Below are the gap between filled and empty levels and maximum atomic spin moment of 11 point defects in crystals that contain silicon, each calculated with HSE06@PBE using GPAW. The geometries come from an earlier relaxation with r2SCAN.

\begin{tabular}{lrrrr}
\hline
crystal & crystal structure & defect & gap between filled and empty levels (eV) & max. spin moment of an atom (μB) \\
\hline
Si3GeO8 & C2 & Si vacancy (site 2 of 2), cell of 23 atoms & 2.10 & 0.56 \\
SnSiO4 & C222\_1 & Sn vacancy, cell of 23 atoms & 2.31 & 0.49 \\
Al2SiO5 & Pnma & Al vacancy (4-fold site), cell of 31 atoms & 2.05 & 0.48 \\
Zr3SiO8 & P-43m & Zr vacancy, cell of 47 atoms & 1.75 & 0.41 \\
ZrSiGeSnO8 & Pm & 12.5\% N & 2.74 & 0.31 \\
SiO2 & P4\_2/mnm & N-doped, cell of 24 atoms & 2.80 & 0.29 \\
Ge2SiN4 & I-42d & Si vacancy, cell of 27 atoms & 1.33 & 0.27 \\
ZnSiO3 & Imm2 & N-doped, cell of 50 atoms & 2.59 & 0.25 \\
Si3N4 & P31c & C-doped, cell of 28 atoms & 2.57 & 0.23 \\
Si5GeN8 & Pm & C-doped, cell of 28 atoms & 1.88 & 0.23 \\
Si3Ge3N8 & C2 & N vacancy (site 3 of 4), cell of 27 atoms & 1.00 & 0.19 \\
\hline
\end{tabular}

Across this table, knowing the gap between filled and empty levels says little about the maximum atomic spin moment. I find the largest maximum atomic spin moment for the Si vacancy in Si3GeO8 (0.56 μB) and the smallest for the N vacancy in Si3Ge3N8 (0.19 μB). Averaged over the 7 crystals that contain oxygen, the maximum atomic spin moment is 0.40 μB, against 0.23 μB for the rest.